For 14 gallium vacancies in crystals that contain antimony, the defect formation energy and maximum shift of a host atom given below were calculated with PET-MAD-S 1.6 in UPET.

```
crystal       crystal structure                                                                                defect  defect formation energy (eV)  max. shift of a host atom (Å)
GaSb                      I-4m2                   Ga vacancy, +3% biaxial strain in the (001) plane, cell of 31 atoms                          2.44                          0.262
Ga3Sb2As                   P3m1                                           Ga vacancy (next to 4 Sb), cell of 23 atoms                          2.28                          0.275
AlGa2BSb4                   R3m                                            Ga vacancy (site 2 of 2), cell of 31 atoms                          2.03                          0.283
AlGa3Sb3As                  R3m  Ga vacancy (site 2 of 3), −1.5% biaxial strain in the (0001) plane, cell of 31 atoms                          2.00                          0.291
Ga3SbAsP                   P3m1                                  Ga vacancy (next to 1 As and 3 Sb), cell of 23 atoms                          1.97                          0.311
AlGa3InSb5                 Imm2                                            Ga vacancy (site 1 of 3), cell of 29 atoms                          2.53                          0.346
Ga6Bi5Sb                   Pmm2                                            Ga vacancy (site 4 of 4), cell of 23 atoms                          1.34                          0.355
AlGa2InSb4                  R3m                                            Ga vacancy (site 2 of 2), cell of 31 atoms                          2.44                          0.364
AlGaSbP                     R3m               Ga vacancy, −2.25% biaxial strain in the (0001) plane, cell of 27 atoms                          2.73                          0.364
Ga2InB2Sb5                  R3m                                            Ga vacancy (site 2 of 2), cell of 29 atoms                          1.81                          0.384
GaInSbAs                    R3m                                                          Ga vacancy, cell of 27 atoms                          2.40                          0.430
GaInSb2                     R3m                                                          Ga vacancy, cell of 27 atoms                          2.39                          0.528
Al4Ga4Sb5As3                 Cm                                            Ga vacancy (site 2 of 4), cell of 31 atoms                          2.69                          0.544
AlGaIn2Sb4                  R3m                                                          Ga vacancy, cell of 31 atoms                          2.39                          0.569
```

Among these crystals, the maximum shift of a host atom is largest for the Ga vacancy in AlGaIn2Sb4 (0.569 Å) and smallest for the Ga vacancy in GaSb (0.262 Å). Knowing the maximum shift of a host atom of a crystal in this set says little about its defect formation energy. Averaged over the 6 crystals that contain indium, the maximum shift of a host atom is 0.437 Å, against 0.336 Å for the rest.

Each defect is neutral, and its energy counts atoms as exchanged with the pure elements.